# Crystals that contain arsenic: density and volume per atom

In VASP 6.6.1, with PBE, the density and volume per atom were calculated for 13 crystals that contain arsenic, and the table reports the results.

| crystal | structure | density (g/cm³) | volume per atom (Å³) |
|---|---|---|---|
| Ca3As2 | Cmmm | 2.164 | 41.5 |
| ScAl3As4 | P-6m2 | 2.950 | 29.9 |
| AlAs4 | P4/mmm | 4.472 | 24.3 |
| Sc2As3Se3 | P-62m | 5.030 | 22.8 |
| AgSi2As3 | P6/mmm | 5.057 | 21.3 |
| InB2As3 | P-3m1 | 5.239 | 19.1 |
| GaAsSe3 | R-3 | 5.315 | 23.8 |
| In2SbAs | P-4m2 | 5.340 | 33.1 |
| GeAs5 | P4/mmm | 5.361 | 23.1 |
| Ga3Bi2As | Imm2 | 6.481 | 30.0 |
| BiAs4Se | P4/mmm | 6.665 | 24.4 |
| CeAs | rock salt | 6.776 | 26.4 |
| SrPd2As2 | I4/mmm | 7.324 | 20.4 |

The volume per atom ranges from 19.1 Å³ for InB2As3 to 41.5 Å³ for Ca3As2. Across this set, the density does not follow the volume per atom in any clear way. In these units, density in g/cm³ equals 1.6605 times the mean atomic mass in u divided by the volume per atom in Å³.

Densities here may be slightly too low, since PBE usually gives volumes slightly larger than measured.